Here I collect 8 crystals of space group I4/mmm that contain oxygen together with their lattice parameter a and band gap. All values come from my own PBE+D3(BJ) calculations in CP2K.

| crystal | a (Å) | band gap (eV) |
|---|---|---|
| Ca2CuCl2O2 | 3.88 | 0.000 |
| CuBi2O4 | 3.97 | 0.000 |
| Bi2TeO2 | 4.01 | 0.000 |
| Zn3Pb2P2O2 | 4.06 | 0.000 |
| Ca4Sb2O | 4.66 | 0.817 |
| Ca4Bi2O | 4.73 | 0.724 |
| Ba8As4H2O | 5.11 | 0.761 |
| Ba8Bi4H2O | 5.28 | 0.542 |

At one end of the range in lattice parameter a stands Ba8Bi4H2O with 5.28 Å, at the other Ca2CuCl2O2 with 3.88 Å. Broadly, I see band gap and lattice parameter a rising and falling together here, in the sense that a larger band gap tends to come with a larger lattice parameter a. Compare Ca4Sb2O and Ba8Bi4H2O. The band gap is 0.817 eV for Ca4Sb2O and 0.542 eV for Ba8Bi4H2O, the lattice parameter a 4.66 Å and 5.28 Å. Here the crystal with the larger band gap has the smaller lattice parameter a, contrary to the trend.